For 9 crystals that contain thorium, the density, volume per atom and formation energy given here were computed with PBEsol, using the unnamed plane-wave code.

| crystal | density (g/cm³) | volume per atom (Å³) | formation energy (eV/atom) |
|---|---|---|---|
| ThPbBr6 (P-31c) | 5.3 | 36.03 | −1.5414 |
| Th2Pb2IBr11 (P1) | 5.3 | 36.75 | −1.5096 |
| ThPbI2Br4 (Cc) | 5.4 | 38.76 | −1.4173 |
| ThPbI5Br (Cc) | 5.6 | 42.57 | −1.2348 |
| ThLaPt4Si4 (Cmmm) | 11.8 | 17.73 | −1.0704 |
| ThOsSi3 (I4mm) | 9.6 | 17.55 | −0.7205 |
| ThPt2B2C (I4/mmm) | 13.9 | 13.05 | −0.6807 |
| ThBi (R-3m) | 12.2 | 29.90 | −0.2953 |
| ThCd2 (P6/mmm) | 10.4 | 24.33 | −0.1966 |

At −0.1966 eV/atom, the formation energy of ThCd2 is the highest listed, whereas that of ThPbBr6, at −1.5414 eV/atom, is the lowest. There is a broad tendency for the density to follow the formation energy, so that a higher formation energy mostly comes with a higher density. Compare ThCd2 with ThPt2B2C. The former has the higher formation energy, −0.1966 eV/atom against −0.6807 eV/atom, but its density is lower, 10.4 g/cm³ against 13.9 g/cm³. Separating out the 4 crystals that contain lead gives a mean formation energy of −1.4258 eV/atom for that group and −0.5927 eV/atom for the remainder.